Computed values for films with (001) faces: surface energy and band gap

The table lists the surface energy and band gap of 8 films with (001) faces. All values were calculated with vdW-DF-C09 in SIESTA 5.4.2.

| crystal | crystal structure | film | surface energy (J/m²) | band gap (eV) |
|---|---|---|---|---|
| CsCl(001) | rock salt | 10.3 Å | 0.234 | 5.1 |
| NaClO3(001) | P2_1/m | 12.4 Å | 0.349 | 4.6 |
| LiBeAs(001) | P4/nmm | 6.1 Å | 0.546 | 1.4 |
| In2Ni3Bi2(001) | C2/m | 5.1 Å | 1.105 | 0.0 |
| LaGa2(001) | Imma | 4.2 Å | 1.418 | 0.0 |
| Ga4Ni3(001) | C2/m | 9.3 Å | 1.562 | 0.0 |
| YIn2N3(001) | Immm | 10.0 Å | 2.320 | 0.0 |
| Ni2Cu3(001) | Immm | 12.4 Å | 2.527 | 0.0 |

At the top of the range in surface energy stands Ni2Cu3(001), with 2.527 J/m². At the bottom stands CsCl(001), with 0.234 J/m². When the crystals are compared, a higher surface energy is usually matched by a smaller band gap. Averaged over the 3 crystals that contain nickel, the surface energy is 1.731 J/m². Averaged over the others, it is 0.973 J/m².